## Crystals of space group P4/mmm that contain bismuth: calculated volume per atom and density

We consider 7 crystals of space group P4/mmm that contain bismuth. Their volume per atom and density were calculated at the PBE level with the unnamed plane-wave code and are listed in the table. Only the mean atomic mass is not a computed quantity here, as it is determined by the formula.

```
crystal   mean atomic mass (u)  volume per atom (Å³)  density (g/cm³)
BiH4                        43                  9.68              7.3
ScBiTe3S                   111                 32.77              5.6
BiSbTe2S                   124                 41.82              4.9
Bi3H2                      126                 28.46              7.3
TaBiO                      135                 18.88             11.9
HfBiBr2                    137                 26.61              8.5
Bi                         209                 35.29              9.8
```

Of all entries, TaBiO shows the highest density and BiSbTe2S the lowest, at 11.9 g/cm³ and 4.9 g/cm³ respectively. As a rule, though not without exceptions, the crystals with the higher mean atomic masses also show the higher densities. Compared with BiH4, BiSbTe2S has a higher mean atomic mass (124 u versus 43 u) but a density that is lower (4.9 g/cm³ versus 7.3 g/cm³), contrary to the general tendency. That BiSbTe2S is less dense than BiH4 with heavier atoms is a consequence of the room its atoms take up. With volumes per atom of 41.82 Å³ and 9.68 Å³, respectively, the ratio of mass to volume per atom, which is the density, comes out lower for BiSbTe2S. TaBiO and HfBiBr2 have nearly the same mean atomic mass, 135 u and 137 u, but clearly different densities, 11.9 g/cm³ and 8.5 g/cm³.

Volumes obtained with PBE are usually slightly larger than measured, which makes the densities slightly too low.